### The density of states near the Fermi level, change in volume per atom and substitution energy of selected point defects in crystals that contain sulfur, as calculated

Each row of the table corresponds to one of 9 point defects in crystals that contain sulfur and gives its density of states near the Fermi level, change in volume per atom and substitution energy. The values were calculated with HSE06 using the unnamed plane-wave code.

| crystal | crystal structure | defect | DOS within 0.4 eV of the Fermi level (states/eV per atom) | change in volume (%) | substitution energy (eV) |
|---|---|---|---|---|---|
| V5S4 | I4/m | I-doped, cell of 27 atoms | 0.41 | 2.79 | 3.489 |
| Cu2GeS3 | Imm2 | Cl-doped, cell of 30 atoms | 0.09 | 2.47 | 0.516 |
| ScS | rock salt | In-doped, cell of 54 atoms | 0.36 | 1.99 | 3.771 |
| Cu2GeSe2S | Imm2 | Sb-doped, cell of 30 atoms | 0.23 | 1.98 | 0.525 |
| CuAsS | Pnma | Cl-doped, cell of 24 atoms | 0.14 | 1.70 | 0.711 |
| NbS | NiAs type | Cl-doped, cell of 36 atoms | 0.51 | 0.73 | 2.070 |
| Nb3S4 | P6_3/m | Mo-doped, cell of 28 atoms | 0.25 | −0.29 | 0.885 |
| TiS | NiAs type | V-doped, cell of 36 atoms | 0.39 | −0.57 | 1.139 |
| Cu3SbS4 | I-42m | Ti-doped, cell of 32 atoms | 0.34 | −1.49 | −2.846 |

- The substitution energies and densities of states near the Fermi level in the table broadly rise together, so that a crystal with a higher substitution energy usually also has a higher density of states near the Fermi level.
- Set against Ti-doped Cu3SbS4, Cl-doped CuAsS breaks the pattern: with 0.711 eV its substitution energy is higher than the −2.846 eV of Ti-doped Cu3SbS4, but with 0.14 states/eV per atom its density of states near the Fermi level is lower than the 0.34 states/eV per atom of Ti-doped Cu3SbS4.
- The same kind of departure appears when In-doped ScS is compared with Cl-doped NbS. The substitution energy of In-doped ScS is higher, at 3.771 eV versus 2.070 eV, while its density of states near the Fermi level is lower, at 0.36 states/eV per atom versus 0.51 states/eV per atom.
- The mean substitution energy is −0.274 eV among the 4 crystals that contain copper and 2.271 eV among the rest.

Only neutral defects are included, and their energies are stated for atoms exchanged with the pure elements.